For 9 crystals of space group Pm that contain sulfur the table gives bulk modulus, shear modulus and mean nearest-neighbour distance, each value calculated at the PET-MAD-S 1.6 level with UPET.

```
crystal,bulk modulus (GPa),shear modulus (GPa),mean nearest-neighbour distance (Å)
Pt2Te2SeS,39,23.31,2.5508
Cd6TeSe3S2,49,15.00,2.6095
Hg6TeSe3S2,47,12.52,2.6355
Cu4BiAsP2S4,70,26.63,2.2406
Cu3AgSb4S8,41,21.33,2.3551
MgCu3SeS3,74,14.32,2.2812
MgZn2CdS4,66,24.68,2.3713
Cu4BiAs2PS4,67,24.74,2.2682
Zn6TeSe3S2,62,30.09,2.4054
```

On the whole, the larger the mean nearest-neighbour distance, the lower the bulk modulus, as a rule rather than without fail. The tendency does not hold for every pair. Cd6TeSe3S2 has the larger mean nearest-neighbour distance (2.6095 Å against 2.3551 Å for Cu3AgSb4S8), yet its bulk modulus of 49 GPa is higher than that of Cu3AgSb4S8, at 41 GPa. The series Zn6TeSe3S2 2.4054 Å, Cd6TeSe3S2 2.6095 Å, Hg6TeSe3S2 2.6355 Å swaps a single element for the next one down its group, and the mean nearest-neighbour distance goes up each time. If you run down the column, Hg6TeSe3S2 has the largest mean nearest-neighbour distance at 2.6355 Å, and Cu4BiAsP2S4 has the smallest at 2.2406 Å. Some of these crystals exist only on paper, and calculations of this kind don't show whether all of them can be made.